For 16 films with (0001) faces that contain oxygen, the surface energy and ionisation energy were calculated with r2SCAN, using the unnamed code. The results are collected in the following table.

| crystal | crystal structure | film | surface energy (J/m²) | ionisation energy (eV) |
|---|---|---|---|---|
| TiFeO3(0001) | R-3 | 9.2 Å | 0.74 | 4.057 |
| Ti2O3(0001) | R-3c | 6.9 Å | 1.84 | 3.362 |
| TiNiO3(0001) | R-3 | 9.2 Å | 1.20 | 5.455 |
| Y2O3(0001) | P-3m1 | 17.4 Å | 0.91 | 6.569 |
| MgTiO3(0001) | R-3 | 13.9 Å | 1.21 | 6.007 |
| InCu3O2(0001) | R-3m | 13.0 Å | 0.13 | 4.378 |
| GeO2(0001) | P3_221 | 15.2 Å | 0.74 | 8.729 |
| ScInO3(0001) | R-3 | 14.2 Å | 1.37 | 6.353 |
| MgNiO3(0001) | R-3 | 4.5 Å | 1.18 | 4.673 |
| MgGeO3(0001) | R-3 | 13.9 Å | 1.14 | 5.836 |
| GaInO3(0001) | R-3 | 14.3 Å | 1.34 | 6.245 |
| In2O3(0001) | R-3c | 14.8 Å | 1.36 | 6.428 |
| Sc2O3(0001) | R-3c | 4.8 Å | 1.66 | 4.093 |
| LiNbO3(0001) | R-3 | 4.7 Å | 0.33 | 6.920 |
| TiCoO3(0001) | R-3 | 14.0 Å | 0.95 | 4.519 |
| SiO2(0001) | P3_221 | 10.9 Å | 2.57 | 8.695 |

The values of the surface energy were scattered without a clear pattern when set against the ionisation energy.